## The band gaps of crystals that contain oxygen from calculations

Below, the table shows the band gaps of 8 crystals that contain oxygen, as we calculate them with optB86b-vdW+U in VASP 6.6.1. For the geometry, we rely on a prior relaxation with PBEsol. The mean atomic mass does not come from the calculations. It follows directly from the chemical formula.

```
crystal,mean atomic mass (u),band gap (eV)
TiNbO4 (Cmmm),34,0.00
MnGa2O4 (spinel),37,2.03
BaSrTi2O6 (Fm-3m),42,2.36
BaSrZr2O6 (Fm-3m),50,3.30
BaZrO3 (cubic perovskite),55,3.22
Ba2MnCdO4 (P4/mmm),63,0.00
BaSrHf2O6 (Fm-3m),68,3.69
Gd4BiSbO4 (P4/mmm),102,0.00
```

The band gap does not follow the mean atomic mass in any clear way here.